Crystals that contain carbon: elastic constant C44 and Poisson's ratio

Calculations with SevenNet-0 in SevenNet were carried out for 10 crystals that contain carbon. The table gives the resulting elastic constant C44 and Poisson's ratio.

\begin{tabular}{lrrr}
\hline
crystal & structure & C44 (GPa) & Poisson's ratio \\
\hline
RbAuC2N2 & R-3 & 2.7 & 0.3390 \\
Si3SnC4 & R3m & 2.7 & 0.3288 \\
TaMo3C4 & Pm-3m & 32.7 & 0.4226 \\
LuGa2Ni2C & I4/mmm & 37.7 & 0.3564 \\
ZrHfAsC & P4/mmm & 60.6 & 0.2595 \\
NbVCN & P3m1 & 70.8 & 0.3292 \\
ZrHfCO & P4/mmm & 85.3 & 0.3243 \\
ZrTaC2 & P4/mmm & 112.4 & 0.2884 \\
Ti2CN & P4/mmm & 135.4 & 0.2507 \\
Ta4NbC5 & R-3m & 176.4 & 0.3167 \\
\hline
\end{tabular}

There is a general tendency for the Poisson's ratio to be lower in crystals whose elastic constant C44 is higher. The tendency does not hold for LuGa2Ni2C and Si3SnC4. Although the elastic constant C44 of LuGa2Ni2C is higher (37.7 GPa, compared with 2.7 GPa), its Poisson's ratio of 0.3564 is higher than the 0.3288 of Si3SnC4. Averaged over the 3 crystals that contain zirconium, the Poisson's ratio is 0.2907. For the others the average is 0.3348.